### Results for crystals of space group P4/mmm: maximum atomic spin moment and degree of spin polarisation near the Fermi level

The following values are calculated, not measured: maximum atomic spin moment and degree of spin polarisation near the Fermi level for 7 crystals of space group P4/mmm, obtained with PBE in SIESTA 5.4.2. For clarity, the mean atomic mass is derived from the formula and is not a calculated result.

| crystal | mean atomic mass (u) | max. spin moment of an atom (μB) | degree of spin polarisation (%) |
|---|---|---|---|
| BaFe2SnO6 | 46.4 | 3.0 | 10.57 |
| Fe6CoNi | 56.6 | 2.7 | 46.46 |
| FeCoNi5Pd | 64.3 | 3.1 | 76.99 |
| CoNiRu2 | 79.9 | 1.6 | 34.12 |
| Fe3Ni2Pt | 80.0 | 2.8 | 54.84 |
| Ti3Ag5 | 85.4 | 0.8 | 10.05 |
| TiTaAg2 | 111.1 | 0.7 | 6.06 |

The degree of spin polarisation near the Fermi level ranges from 6.06 % for TiTaAg2 to 76.99 % for FeCoNi5Pd. There is a general tendency for the maximum atomic spin moment to be larger in crystals whose degree of spin polarisation near the Fermi level is higher, with some departures. Compare Fe6CoNi with BaFe2SnO6. The degree of spin polarisation near the Fermi level is 46.46 % for Fe6CoNi and 10.57 % for BaFe2SnO6, so it is higher for Fe6CoNi, yet the maximum atomic spin moment of Fe6CoNi, 2.7 μB, is smaller than the 3.0 μB of BaFe2SnO6. For the 4 crystals that contain nickel, the degree of spin polarisation near the Fermi level averages 53.10 %. The remaining crystals average 8.89 %.